A data brief on crystals of three elements: minimum direct gaps

For 17 crystals of three elements, the minimum direct gaps were calculated with PBEsol, using SIESTA 5.4.2, and are listed in the table. The mean atomic mass in the table follows from the chemical formula alone.

```
crystal   structure  mean atomic mass (u)  minimum direct gap (eV)
B4PN3          Pmm2                    15                      0.3
Li7BiO6          R3                    25                      2.1
LaP3O9       C222_1                    29                      4.9
YAl2N3        P-3m1                    31                      1.3
Sc3GaN4       P-6m2                    33                      1.4
Sc3InN4      I4/mmm                    38                      0.6
YNbO4         I-4m2                    41                      2.3
In2Ge2O7      Fd-3m                    44                      1.3
BaSeO4        F-43m                    47                      3.0
Ca3In2P4       Pnnm                    53                      0.7
LaYO3          Pnma                    55                      4.5
LuNbO4         P2/c                    55                      3.5
Mg4TeSe3      Pm-3m                    58                      1.2
Ge6TeSe5         Cm                    80                      0.4
Pb2ClF3         R3m                    84                      3.8
ZnCd3Se4       P3m1                    90                      0.8
Cs6Br4O        R-3c                   103                      2.1
```

Knowing the minimum direct gap of a crystal here says little about its mean atomic mass.